Screening results: density, band gap and formation energy for crystals of space group C2

Here are 8 crystals of space group C2 with their density, band gap and formation energy. Every value was computed with LDA, and the runs were done in CP2K.

| crystal | density (g/cm³) | band gap (eV) | formation energy (eV/atom) |
|---|---|---|---|
| Al3BiO6 | 4.822 | 3.481 | −2.65 |
| Al4N3F3 | 3.643 | 3.155 | −2.27 |
| Ga4N3F3 | 5.949 | 1.348 | −1.37 |
| Sc2GaInN4 | 6.285 | 1.237 | −1.23 |
| In4N3F3 | 6.732 | 0.000 | −1.09 |
| Cd2SeS | 5.381 | 0.585 | −0.60 |
| AlGa2As2P | 4.493 | 1.247 | −0.42 |
| Al3Hg5 | 10.806 | 0.000 | 0.07 |

Al3Hg5 stands out with the highest formation energy in the table (0.07 eV/atom), and Al3BiO6 has the lowest formation energy (−2.65 eV/atom). Crystals with a higher formation energy mostly have a smaller band gap, though the trend is not strict. Compare AlGa2As2P with In4N3F3: the formation energy is higher for AlGa2As2P (−0.42 eV/atom against −1.09 eV/atom), while the band gap is larger (1.247 eV against 0.000 eV). In the series Al4N3F3 −2.27 eV/atom, Ga4N3F3 −1.37 eV/atom, In4N3F3 −1.09 eV/atom, only one element changes, moving down its group, and the formation energy rises at every step.